The table below lists band gaps for 6 crystals that contain iodine, calculated with SCAN in VASP. The input structures are LDA-relaxed. Note on the mass column: it is determined by the formula and involves no calculation.

| crystal | structure | mean atomic mass (u) | band gap (eV) |
|---|---|---|---|
| CsPb2I5 | I4/mcm | 147.7 | 2.18 |
| LaAgI4 | Pmc2_1 | 125.7 | 2.18 |
| RbPbI2Br | Pmmm | 125.3 | 2.22 |
| NaLaI4 | Pmc2_1 | 111.6 | 2.76 |
| Cs2ICl | R-3m | 107.0 | 4.68 |
| K2ICl | R-3m | 60.1 | 4.62 |

In most cases, the crystal with the higher mean atomic mass has the smaller band gap. Cs2ICl and K2ICl do not fit the tendency. The mean atomic mass of Cs2ICl is higher (107.0 u against 60.1 u), while its band gap is larger (4.68 eV against 4.62 eV).